The table that follows gathers 8 point defects in crystals that contain indium together with their change in volume per atom and distance to the site's neighbours. The values are not measured but calculated, with PBEsol as implemented in Quantum ESPRESSO 7.5.

```
crystal	crystal structure	defect	change in volume (%)	mean distance to neighbours (Å)
NaInSe2	R-3m	25% Ti	-2.36	2.622
Y3InC	Pm-3m	25% N	-1.63	2.415
InCu7O4	P2/m	N-doped, cell of 24 atoms	-1.31	1.808
YAl2InN4	P3m1	Ti-doped, +3% biaxial strain in the (0001) plane, cell of 32 atoms	-0.55	2.013
LaInPt	P-62m	16.7% Pb	0.71	3.231
Ga2InN3	P3m1	25% Mg	1.97	2.071
GaInAsP	P3m1	25% Sn	2.51	2.689
InCuO2	R-3m	Cl-doped, cell of 28 atoms	4.66	2.024
```

Of the crystals in the table, LaInPt with 16.7% Pb has the largest distance to the site's neighbours, 3.231 Å, and N-doped InCu7O4 the smallest, 1.808 Å. The change in volume per atom gives little indication of the distance to the site's neighbours here. The two do not appear to be related in any clear way.